Tabulated are calculated band gaps (LDA, GPAW 26.7.0) for 10 crystals that contain indium. The calculations use structures previously relaxed with PBEsol. The mean atomic mass requires no calculation beyond the formula.

| crystal | mean atomic mass (u) | band gap (eV) |
|---|---|---|
| Y2GaInO6 (P-6m2) | 46 | 2.26 |
| Ga4InBN6 (Cm) | 41 | 1.51 |
| Ga3InN4 (P-43m) | 48 | 1.12 |
| Cs2InAgCl6 (Fm-3m) | 70 | 0.64 |
| Al3In3As5P (Cm) | 69 | 0.59 |
| InTlAu2S4 (P222_1) | 105 | 0.00 |
| MnInCdCu (P4mm) | 86 | 0.00 |
| InNi9Sn2 (P-6m2) | 73 | 0.00 |
| In2CuAg (P3m1) | 100 | 0.00 |
| GaIn3Te4 (I-42m) | 116 | 0.00 |

The mean band gap is 1.22 eV for the 4 crystals that contain gallium and 0.20 eV for all others. Crystals with a larger band gap mostly have a lower mean atomic mass. Counter to this, the mean atomic mass of Y2GaInO6 (46 u) is higher than that of Ga4InBN6 (41 u), although Y2GaInO6 has the larger band gap (2.26 eV against 1.51 eV). Some of these crystals exist only on paper, and calculations of this kind do not show whether all can be made.